## The minimum optical phonon frequency, maximum zone-centre phonon frequency without LO shift and basal-plane lattice thermal conductivity at 300 K of crystals that contain silicon

Listed below are 11 crystals that contain silicon with their minimum optical phonon frequency, maximum zone-centre phonon frequency without LO shift and basal-plane lattice thermal conductivity at 300 K, each worked out in UPET with PET-MAD-S 1.6.

<table>
<tr><th>crystal</th><th>structure</th><th>min. optical phonon at Γ (cm⁻¹)</th><th>max. phonon at Γ, no LO shift (cm⁻¹)</th><th>basal-plane lattice thermal conductivity at 300 K (W/(m K))</th></tr>
<tr><td>SiO2</td><td>rutile</td><td>234</td><td>931.8</td><td>59.37</td></tr>
<tr><td>Si3Ge3N8</td><td>R-3m</td><td>160</td><td>912.8</td><td>43.30</td></tr>
<tr><td>Si3Ge</td><td>P-4m2</td><td>139</td><td>489.6</td><td>90.59</td></tr>
<tr><td>SiO2</td><td>P3_121</td><td>126</td><td>1113.3</td><td>4.71</td></tr>
<tr><td>Si2Sn</td><td>I-4m2</td><td>72</td><td>441.6</td><td>47.98</td></tr>
<tr><td>Si5Sn</td><td>P3m1</td><td>69</td><td>494.8</td><td>54.47</td></tr>
<tr><td>SiGe</td><td>P-6m2</td><td>65</td><td>466.5</td><td>91.56</td></tr>
<tr><td>Si5Ge</td><td>P3m1</td><td>58</td><td>502.4</td><td>80.58</td></tr>
<tr><td>Si11Sn</td><td>P3m1</td><td>51</td><td>498.8</td><td>66.38</td></tr>
<tr><td>InSiP</td><td>R3m</td><td>50</td><td>465.4</td><td>38.40</td></tr>
<tr><td>Si3Ge4Pb</td><td>R3m</td><td>37</td><td>397.8</td><td>20.23</td></tr>
</table>

Of all the crystals in the table, SiGe has the highest basal-plane lattice thermal conductivity at 300 K at 91.56 W/(m K), while SiO2 (P3_121) has the lowest basal-plane lattice thermal conductivity at 300 K at 4.71 W/(m K). In this table, the minimum optical phonon frequency and the basal-plane lattice thermal conductivity at 300 K show no clear relation to each other.